Substitution energy and density of states near the Fermi level across point defects in crystals that contain hydrogen

Calculations with PBEsol in GPAW 26.7.0 gave the substitution energy and density of states near the Fermi level listed here. The table holds 13 point defects in crystals that contain hydrogen.

```
crystal	crystal structure	defect	substitution energy (eV)	DOS within 0.4 eV of the Fermi level (states/eV per atom)
Hf2HC	R-3m	P-doped, cell of 28 atoms	0.456	0.439
HfH2	I4/mmm	W-doped, cell of 48 atoms	2.800	0.252
Mg2AsH	P4/mmm	Se-doped, cell of 32 atoms	-0.893	0.067
Ca2NiH4	Cmmm	Pb-doped, cell of 28 atoms	1.349	0.285
ZrGaH3	Cmcm	F-doped, cell of 30 atoms	-2.829	0.202
Li4RhH4	I4/m	Ir-doped, cell of 36 atoms	0.094	0.138
TiNbH4	R-3m	Zr-doped, cell of 24 atoms	-0.095	0.386
BaGa2H2	P-3m1	Al-doped, cell of 30 atoms	0.245	0.070
TiH2	fluorite	F-doped, cell of 24 atoms	-1.865	0.526
NaZnH3	cubic perovskite	Cd-doped, cell of 40 atoms	2.741	0.109
LuH2	I4/mmm	Y-doped, −2% biaxial strain in the (001) plane, cell of 24 atoms	-0.060	0.193
YZrHCl	R3m	Bi-doped, cell of 28 atoms	-1.121	0.664
ZrTiH4	C2/m	Bi-doped, cell of 24 atoms	4.461	0.381
```

The substitution energy ranges from −2.829 eV for F-doped ZrGaH3 to 4.461 eV for Bi-doped ZrTiH4. There is no clear link between density of states near the Fermi level and substitution energy in these data. Compare Zr-doped TiNbH4 and Bi-doped ZrTiH4. The density of states near the Fermi level is almost equal (0.386 states/eV per atom, 0.381 states/eV per atom). The substitution energy is not (−0.095 eV, 4.461 eV). Defect energies are given for neutral defects, with atoms taken from or added to the pure elements.